Computed band gaps of crystals that contain hafnium

Using GPAW with revPBE, we calculated the band gaps of 9 crystals that contain hafnium. Here are the numbers. Before these calculations, all structures were relaxed with PBE+D3(BJ). The mean atomic mass needs no calculation of this kind, since the formula fixes it.

| crystal | band gap (eV) | mean atomic mass (u) |
|---|---|---|
| HfTiN2Cl2 (P2_1/m) | 1.038 | 54.2 |
| ZrHfCl8 (P2) | 3.636 | 55.3 |
| Hf2TiSnS8 (P2/m) | 0.193 | 65.0 |
| ZrHf3S8 (P-3m1) | 0.817 | 73.6 |
| Hf3SeS5 (P31m) | 0.807 | 86.1 |
| HfReSeS3 (P3m1) | 0.000 | 90.0 |
| HfSeS (P3m1) | 0.582 | 96.5 |
| Hf3Se5S (P31m) | 0.417 | 106.9 |
| HfTeS (P3m1) | 0.000 | 112.7 |

As a rule of thumb for this table, the higher the mean atomic mass, the smaller the band gap, although the trend is not strict. One exception is Hf3SeS5 compared with Hf2TiSnS8: Hf3SeS5 has the higher mean atomic mass of the two (86.1 u against 65.0 u), yet its band gap is larger (0.807 eV against 0.193 eV).